Computed density, maximum zone-centre phonon frequency without LO shift and mean nearest-neighbour distance for crystals that contain aluminium

I've put the density, maximum zone-centre phonon frequency without LO shift and mean nearest-neighbour distance of 14 crystals that contain aluminium into the table below. The figures come from r2SCAN+D4 calculations run in the unnamed plane-wave code. Just to be clear, the mean atomic masses are not computed results but are simply derived from the formulae.

```
crystal             density (g/cm³)  max. phonon at Γ, no LO shift (cm⁻¹)  mean atomic mass (u)  mean nearest-neighbour distance (Å)
AlInSbAs (P3m1)                4.92                                 348.8                 84.62                                 2.56
AlAs (zinc blende)             3.73                                 361.7                 50.95                                 2.45
MgAlGaSe4 (I-4)                4.11                                 369.6                 62.41                                 2.42
Al3InAs4 (P-43m)               4.30                                 371.8                 61.93                                 2.48
Al2AsP (R3m)                   3.09                                 426.8                 39.96                                 2.39
AlGaCu2S4 (I-4)                4.00                                 444.3                 44.00                                 2.27
AlSe (Pnnm)                    3.35                                 445.6                 52.98                                 2.43
Al4GaAsP4 (R3m)                3.01                                 481.9                 37.65                                 2.37
AlCuS2 (P6_3/mmc)              3.51                                 509.9                 38.66                                 2.20
AlAuS2 (P6_3/mmc)              6.25                                 511.8                 72.02                                 2.32
AlN (P6_3/mmc)                 3.53                                 711.0                 20.49                                 1.90
AlN (wurtzite)                 3.30                                 745.7                 20.49                                 1.88
MgAl2O4 (Imma)                 3.67                                 779.8                 20.32                                 1.84
Al4CN2O (I-42m)                3.18                                 844.4                 20.49                                 1.90
```

In most cases a higher maximum zone-centre phonon frequency without LO shift goes with a smaller mean nearest-neighbour distance, although there are exceptions. AlSe has a higher maximum zone-centre phonon frequency without LO shift than Al2AsP (445.6 cm⁻¹ against 426.8 cm⁻¹), but its mean nearest-neighbour distance, 2.43 Å, is larger than that of Al2AsP, 2.39 Å. The maximum zone-centre phonon frequency without LO shift is highest for Al4CN2O, at 844.4 cm⁻¹, and lowest for AlInSbAs, at 348.8 cm⁻¹.